**Computed maximum shift of a host atom, outward shift of the neighbours and defect formation energy for a set of arsenic vacancies in crystals that contain arsenic**

The table lists the maximum shift of a host atom, outward shift of the neighbours and defect formation energy of 10 arsenic vacancies in crystals that contain arsenic, all calculated with r2SCAN in VASP 6.6.1.

| crystal | crystal structure | defect | max. shift of a host atom (Å) | mean outward shift of neighbours (Å) | defect formation energy (eV) |
|---|---|---|---|---|---|
| SbAs | R3m | As vacancy, cell of 31 atoms | 0.12 | −0.116 | 1.50 |
| BiAs | R3m | As vacancy, cell of 31 atoms | 0.15 | −0.152 | 1.53 |
| KHgAs | P6_3/mmc | As vacancy, cell of 23 atoms | 0.07 | −0.068 | 1.54 |
| In8As5P3 | Pm | As vacancy (site 2 of 5), cell of 31 atoms | 0.56 | −0.179 | 2.77 |
| In2SbAs | P-4m2 | As vacancy, cell of 31 atoms | 0.31 | −0.265 | 2.95 |
| Ga3BAs4 | P3m1 | As vacancy (site 3 of 4), cell of 31 atoms | 0.38 | 0.379 | 3.14 |
| Al4BAs5 | R3m | As vacancy (site 2 of 5), cell of 29 atoms | 0.64 | 0.406 | 3.17 |
| CaCo2As2 | I4/mmm | As vacancy, cell of 24 atoms | 0.20 | −0.184 | 3.24 |
| AlGa2InAs4 | Pm | As vacancy (next to 2 Al, 1 Ga and 1 In), cell of 31 atoms | 1.00 | −0.125 | 3.34 |
| Ga2InAsP2 | Cm | As vacancy, cell of 35 atoms | 0.67 | −0.158 | 3.61 |

Of all entries, the As vacancy in AlGa2InAs4 shows the largest maximum shift of a host atom and the As vacancy in KHgAs the smallest maximum shift of a host atom. The defect formation energy and the maximum shift of a host atom tend to rise together: a higher defect formation energy usually comes with a larger maximum shift of a host atom. The tendency does not hold for the As vacancy in CaCo2As2 and the As vacancy in In8As5P3. The defect formation energy of the As vacancy in CaCo2As2 is higher (3.24 eV against 2.77 eV), but its maximum shift of a host atom is smaller (0.20 Å against 0.56 Å). For the maximum shift of a host atom, the mean is 0.68 Å over the 3 crystals that contain gallium and 0.29 Å over all others. The energies below are for neutral defects, measured against the pure elements as the source and sink of atoms.